## Calculated mean nearest-neighbour distance, band gap and surface energy across films that contain nitrogen

Calculations with r2SCAN in the unnamed code supplied the mean nearest-neighbour distance, band gap and surface energy shown here for 9 films that contain nitrogen.

| crystal | crystal structure | film | mean nearest-neighbour distance (Å) | band gap (eV) | surface energy (J/m²) |
|---|---|---|---|---|---|
| ZnAlNO(100) | Pca2_1 | 8.2 Å | 1.81 | 2.24 | 1.71 |
| CdSiN2(010) | Pna2_1 | 13.3 Å | 1.84 | 1.81 | 1.92 |
| Sc3Al2N5(100) | C2/m | 6.9 Å | 1.98 | 1.87 | 1.95 |
| Sc2AlInN4(11-20) | R-3m | 4.7 Å | 2.04 | 0.69 | 2.64 |
| ZrHfTiN3(11-20) | P3m1 | 9.4 Å | 2.12 | 0.00 | 2.76 |
| YScInN3(11-20) | P3m1 | 5.0 Å | 2.14 | 0.68 | 2.43 |
| YScN2(010) | C2/m | 8.3 Å | 2.18 | 0.59 | 2.57 |
| YSc2N3(010) | C2/m | 14.8 Å | 2.21 | 0.47 | 2.42 |
| MgSc2N(10-10) | P6_3/mmc | 8.3 Å | 2.38 | 0.00 | 1.46 |

- As a rule, though not always, the entries with a larger band gap show a smaller mean nearest-neighbour distance.
- YScN2(010) and ZrHfTiN3(11-20) run against this tendency: YScN2(010) has the larger band gap of the two (0.59 eV against 0.00 eV), yet its mean nearest-neighbour distance is larger (2.18 Å against 2.12 Å).
- Crystals that contain aluminium, 3 in all, reach a mean band gap of 1.60 eV. The remaining ones come to 0.59 eV.